Each row is one of 10 crystals of two elements. The columns hold maximum atomic spin moment, density of states near the Fermi level and degree of spin polarisation near the Fermi level. The values come from PBE calculations run in FLEUR. The input structures had been relaxed with PBEsol.

| crystal | max. spin moment of an atom (μB) | DOS within 0.2 eV of the Fermi level (states/eV per atom) | degree of spin polarisation (%) |
|---|---|---|---|
| FeNi3 (R-3m) | 2.41 | 1.2 | 65 |
| Ru3Si (Fm-3m) | 0.91 | 1.3 | 8 |
| GaCo3 (P6_3/mmc) | 1.34 | 1.3 | 77 |
| MnCo3 (Cu3Au type) | 2.17 | 1.4 | 37 |
| FeNi3 (Pmmn) | 2.74 | 0.9 | 61 |
| CoIr3 (Pmmm) | 1.20 | 1.1 | 4 |
| GdP (rock salt) | 6.97 | 0.1 | 40 |
| Ni5Pd (P2/m) | 0.73 | 1.6 | 79 |
| Mn3Se2 (P4mm) | 2.44 | 0.7 | 27 |
| Fe7Co (Cmmm) | 2.39 | 0.9 | 33 |

A larger maximum atomic spin moment tends to go with a lower density of states near the Fermi level. Compare MnCo3 with CoIr3. The maximum atomic spin moment of MnCo3, 2.17 μB, is larger than the 1.20 μB of CoIr3. The density of states near the Fermi level of MnCo3, 1.4 states/eV per atom, is higher than the 1.1 states/eV per atom of CoIr3. This goes against the tendency. The density of states near the Fermi level ranges from 0.1 states/eV per atom for GdP to 1.6 states/eV per atom for Ni5Pd.